### Effective electron mass, effective hole mass and minimum direct gap of crystals of three elements

The table lists the effective electron mass, effective hole mass and minimum direct gap of 12 crystals of three elements, as calculated with LDA in CP2K. Structures relaxed beforehand with PBE+D3(BJ) were used. The mean atomic mass is not a calculated result but follows from the formula.

| crystal | electron mass (mₑ) | mean atomic mass (u) | hole mass (mₑ) | minimum direct gap (eV) |
|---|---|---|---|---|
| B4PN3 (Pmm2) | 0.295 | 14.5 | 0.4 | 1.23 |
| ScBN2 (R3) | 0.398 | 20.9 | 1.6 | 0.54 |
| AlB5P6 (Amm2) | 0.168 | 22.2 | 0.5 | 0.80 |
| Al8Se5S3 (P3m1) | 0.660 | 44.2 | 0.4 | 2.07 |
| ZnGa2S4 (R-3m) | 0.166 | 47.6 | 0.8 | 0.82 |
| SiSn3S8 (C2/m) | 0.366 | 53.4 | 0.6 | 1.07 |
| MgSn3O4 (P4mm) | 0.436 | 55.6 | 1.1 | 1.83 |
| MgSn5O6 (Pm) | 0.365 | 59.5 | 1.0 | 1.87 |
| ZrBrN (R-3m) | 0.865 | 61.7 | 0.8 | 1.97 |
| CaMg2I6 (C2/m) | 0.302 | 94.5 | 0.6 | 3.31 |
| TiPb9O11 (P4) | 0.449 | 99.5 | 1.6 | 1.83 |
| Mg2PbI6 (R3m) | 0.493 | 113.0 | 1.2 | 2.68 |

Crystals with a larger minimum direct gap tend to have a higher mean atomic mass as well. This does not hold for Al8Se5S3 and TiPb9O11. The minimum direct gap of Al8Se5S3 is larger, 2.07 eV against 1.83 eV, while its mean atomic mass is lower, 44.2 u against 99.5 u. For the 4 crystals that contain magnesium, the minimum direct gap averages 2.42 eV. The remaining crystals average 1.29 eV. CaMg2I6 has the largest minimum direct gap of the table, 3.31 eV, and ScBN2 the smallest, 0.54 eV.